Elemental crystals: elastic constant C11 and Poisson's ratio

The table below lists the elastic constant C11 and Poisson's ratio of 7 elemental crystals, calculated with LDA in CP2K.

```
crystal  structure  C11 (GPa)  Poisson's ratio
Sn          I4/mmm       63.9            0.400
Bi           Pm-3m      142.7            0.336
Sb           Pm-3m      159.9            0.317
Si          I4/mmm      147.3            0.271
Si        P6_3/mmc      194.4            0.227
Ge        P6_3/mmc      151.8            0.205
Si             R-3      194.1            0.199
```

The Poisson's ratio ranges from 0.199 for Si (R-3) to 0.400 for Sn. Sorting the table by elastic constant C11 shows the Poisson's ratio changing in the opposite direction in most cases, if not in all. Not every pair follows it, however. For Sb the elastic constant C11 is 159.9 GPa and for Si (I4/mmm) it is 147.3 GPa, so Sb has the higher elastic constant C11, but its Poisson's ratio of 0.317 is higher than the 0.271 found for Si (I4/mmm).